### Point defects in crystals that contain tellurium: distance to the site's neighbours and change in volume per atom

The table lists the distance to the site's neighbours and change in volume per atom of 9 point defects in crystals that contain tellurium, all calculated with LDA in CP2K.

```
crystal      crystal structure                                            defect  mean distance to neighbours (Å)  change in volume (%)
TiTe2                CdI2 type  25% Bi, −1.6% biaxial strain in the (0001) plane                           2.9114                 1.344
Ga2In2TeSe3               P3m1    25% Ge, −3% biaxial strain in the (0001) plane                           2.7286                -0.564
GeSb2Te3S                  R3m                         P-doped, cell of 28 atoms                           2.7828                -0.929
HgTe               zinc blende                        Bi-doped, cell of 32 atoms                           2.7759                 0.123
Mo4Te3SeS4                P3m1                                          8.33% Cl                           2.4913                 0.016
SnSb2Te4                  R-3m                                            25% Ga                           3.0053                -1.965
BiSb3Te4Se2                R3m                                          16.7% Sn                           3.0314                -0.679
ScGe2SbTe5                P3m1                                          12.5% Tl                           3.0880                 1.129
MoTe2                   P2_1/m                                          12.5% Bi                           2.8199                -0.733
```

The change in volume per atom is largest for TiTe2 with 25% Bi at 1.344 % and smallest for SnSb2Te4 with 25% Ga at -1.965 %. The change in volume per atom and the distance to the site's neighbours show no clear relation in this table.